Crystals of space group Cm that contain nitrogen: density, effective electron mass and mean nearest-neighbour distance

Calculations with PBEsol in GPAW 26.7.0 gave the density, effective electron mass and mean nearest-neighbour distance of 10 crystals of space group Cm that contain nitrogen, which are collected in the table.

```
crystal     density (g/cm³)  electron mass (mₑ)  mean nearest-neighbour distance (Å)
SiGeN2O               3.718                0.45                                1.721
Sc3AlInN5             5.286                0.50                                2.157
Sc3Al2InN6            5.075                0.52                                2.112
GePbN2O               6.527                0.24                                1.903
TiSiN2O               3.046                1.72                                1.727
AlInB3N5              4.952                0.49                                1.663
HfSiN2O               5.867                0.99                                1.778
Al2AsN                3.825                0.19                                2.047
YScIn2N4              6.906                0.16                                2.279
YScC3N6               3.323                0.88                                1.411
```

Of all entries, YScIn2N4 has the highest density (6.906 g/cm³) and TiSiN2O the lowest (3.046 g/cm³). As a tendency, the crystals whose mean nearest-neighbour distance is larger also show a higher density. Sc3AlInN5 and GePbN2O do not follow the tendency. The mean nearest-neighbour distance is 2.157 Å for Sc3AlInN5 and 1.903 Å for GePbN2O, so larger for Sc3AlInN5, while the density of Sc3AlInN5 (5.286 g/cm³) is lower than that of GePbN2O (6.527 g/cm³). A further exception concerns Sc3Al2InN6 and HfSiN2O. Sc3Al2InN6 has the larger mean nearest-neighbour distance of the two (2.112 Å against 1.778 Å), yet its density is lower than that of HfSiN2O (5.075 g/cm³ against 5.867 g/cm³). The 4 crystals that contain indium have a mean density of 5.555 g/cm³. The others have a mean of 4.384 g/cm³.